The table covers 19 crystals that contain sulfur. Each row gives the formation energy, Poisson's ratio and volume per atom as calculated with PET-OMat-S+D3(BJ) in UPET.

| crystal | structure | formation energy (eV/atom) | Poisson's ratio | volume per atom (Å³) |
|---|---|---|---|---|
| CdHg2S3 | Cmc2_1 | -0.3548 | 0.377 | 25.7 |
| GeSn3Se4S4 | P3m1 | -0.3815 | 0.275 | 23.4 |
| Hg2SeS | P3m1 | -0.1666 | 0.369 | 27.7 |
| Mo3TeSeS4 | Cm | -0.8318 | 0.245 | 19.0 |
| HfSn3Se4S4 | Pm | -0.6931 | 0.265 | 24.1 |
| W3MoTe2Se4S2 | Pm | -0.5490 | 0.243 | 20.5 |
| In6Se5S | Cm | -0.5074 | 0.272 | 28.8 |
| In2SeS | P-6m2 | -0.5407 | 0.278 | 27.9 |
| Cd3Hg3Te4S2 | Pm | -0.2550 | 0.366 | 31.7 |
| Ga3InSe3S | P3m1 | -0.5486 | 0.245 | 24.8 |
| BiSbTeSeS | Cm | -0.2773 | 0.286 | 28.6 |
| WMo3S8 | Cmcm | -0.9961 | 0.247 | 17.5 |
| Ga4Se3S | R3m | -0.5911 | 0.252 | 23.7 |
| WMoSe3S | Pmn2_1 | -0.7116 | 0.235 | 19.3 |
| HgS | Pnma | -0.1950 | 0.281 | 24.4 |
| InPS4 | I-4 | -0.4821 | 0.277 | 23.6 |
| Co4SbAs3S4 | R3 | -0.5454 | 0.219 | 14.5 |
| Ga4Te3S | P3m1 | -0.3645 | 0.233 | 27.8 |
| Al3Se2S | Cm | -0.7340 | 0.253 | 23.6 |

Of all entries, CdHg2S3 has the highest Poisson's ratio (0.377), while the Poisson's ratio of Co4SbAs3S4 is lowest (0.219). There is a tendency for the formation energy to be higher where the Poisson's ratio is higher. Compare HfSn3Se4S4 with Ga4Te3S: at 0.265 against 0.233, the Poisson's ratio of HfSn3Se4S4 is higher, while its formation energy of -0.6931 eV/atom is lower than the -0.3645 eV/atom of Ga4Te3S. For the 4 crystals that contain mercury, the mean Poisson's ratio comes to 0.348, compared with 0.255 for all other entries. Compare W3MoTe2Se4S2 and WMo3S8: almost equal in Poisson's ratio (0.243 vs. 0.247), yet the formation energy differs clearly (-0.5490 eV/atom vs. -0.9961 eV/atom).